## Calculated minimum direct gap and mean nearest-neighbour distance of crystals of three elements

Below are 14 crystals of three elements with their minimum direct gap and mean nearest-neighbour distance. The values come from calculations with PBEsol, run in ABINIT. The mean atomic mass is not a calculated result. It follows from the formula.

```
crystal	minimum direct gap (eV)	mean nearest-neighbour distance (Å)	mean atomic mass (u)
AlIn2P3 (I-4m2)	1.24	2.4621	58.26
Al3As2P (I-4m2)	1.71	2.4177	43.63
Al2CO (P-6m2)	1.79	1.9934	20.49
SnSiO4 (F-43m)	2.93	1.6617	35.13
MgSO4 (Cmcm)	5.74	1.5655	20.06
LuBiO4 (C2/c)	0.52	2.0994	74.66
Li8HfO6 (R-3)	5.64	1.9227	22.00
Rb2PdC2 (P-3m1)	1.50	2.1553	60.28
ScPO4 (I4_1/amd)	5.00	1.6426	23.32
ZnCdSe2 (P3m1)	0.64	2.4919	83.93
SiGeO4 (Pnc2)	3.36	1.7828	27.45
SiGeO4 (P-42_1m)	3.03	1.7912	27.45
Al2BN3 (P-3m1)	4.02	1.9168	17.80
AlB2N3 (P3m1)	4.03	1.5924	15.10
```

The minimum direct gap ranges from 0.52 eV for LuBiO4 to 5.74 eV for MgSO4. The minimum direct gap and the mean atomic mass tend to move in opposite directions. A larger minimum direct gap mostly goes with a lower mean atomic mass. One exception is Li8HfO6. It has a larger minimum direct gap than Al2BN3 (5.64 eV against 4.02 eV), but a higher mean atomic mass (22.00 u against 17.80 u).